Below are minimum direct gaps of 14 crystals of four elements. None of the values is measured. They were computed in GPAW 26.7.0 with r2SCAN+D3(BJ). Before these calculations, each structure was relaxed with PBEsol. The mean atomic mass column needs no calculation. The formula alone fixes it.

\begin{tabular}{lrrr}
\hline
crystal & structure & minimum direct gap (eV) & mean atomic mass (u) \\
\hline
Ga2SiGeO7 & Cm & 3.5 & 32 \\
In2SiGeO7 & Cm & 3.2 & 40 \\
B3SbAsP & Cm & 1.2 & 43 \\
Al2GaAsP2 & Imm2 & 2.0 & 43 \\
Al3SbAsP & Cm & 1.2 & 51 \\
MgZnHgS3 & P3m1 & 1.4 & 64 \\
Al3GaSb2As2 & P-4m2 & 1.3 & 68 \\
MgCdHgS3 & P3m1 & 1.2 & 72 \\
Ga3SbAsP & Cm & 0.9 & 73 \\
AlGa2SbAs2 & I-4m2 & 0.8 & 73 \\
Ga2In4As5P & C2 & 0.4 & 84 \\
In3SbAsP & Cm & 0.2 & 95 \\
ZnCdTeSe & P3m1 & 1.3 & 96 \\
Cs2Au2Br3Cl3 & Fmm2 & 0.5 & 101 \\
\hline
\end{tabular}

The minimum direct gap spans from 0.2 eV for In3SbAsP to 3.5 eV for Ga2SiGeO7. Sorting by mean atomic mass roughly reverses the order by minimum direct gap. The crystals with a higher mean atomic mass mostly show a smaller minimum direct gap. The trend fails for ZnCdTeSe and Ga3SbAsP. By mean atomic mass, ZnCdTeSe is ahead: 96 u against 73 u. By minimum direct gap, the result is larger for ZnCdTeSe: 1.3 eV against 0.9 eV. Mean minimum direct gap: 1.0 eV for the 8 crystals that contain arsenic, 1.9 eV for all others.